The rows hold 16 crystals of two elements. Their formation energies are calculated values, obtained with PBEsol in VASP. The mean atomic mass was not computed. It is read off the chemical formula.

| crystal | structure | formation energy (eV/atom) | mean atomic mass (u) |
|---|---|---|---|
| PtPb2 | P31m | -0.138 | 203.16 |
| InAu3 | Cu3Au type | -0.114 | 176.43 |
| CaPb2 | Pnma | -0.373 | 151.49 |
| TiAu2 | I4/mmm | -0.488 | 147.27 |
| RuRe | P3m1 | -0.059 | 143.64 |
| WAs | I4_1md | 0.110 | 129.38 |
| CaSb2 | Cmcm | -0.657 | 94.53 |
| GaIn | C2/m | 0.061 | 92.27 |
| LaZn2 | cubic Laves | -0.321 | 89.89 |
| NiMo2 | P-3m1 | 0.254 | 83.53 |
| LiI | wurtzite | -1.368 | 66.92 |
| NbC | WC type | -0.213 | 52.46 |
| Fe4N | R-3m | 0.034 | 47.48 |
| SrAl2 | P6/mmm | -0.202 | 47.19 |
| MgS2 | R-3m | -0.881 | 29.48 |
| Al6O | R-3m | -0.409 | 25.41 |

The formation energy of NiMo2 is the highest here, at 0.254 eV/atom. That of LiI is the lowest, at -1.368 eV/atom. Across these rows, mean atomic mass and formation energy vary without a clear pattern.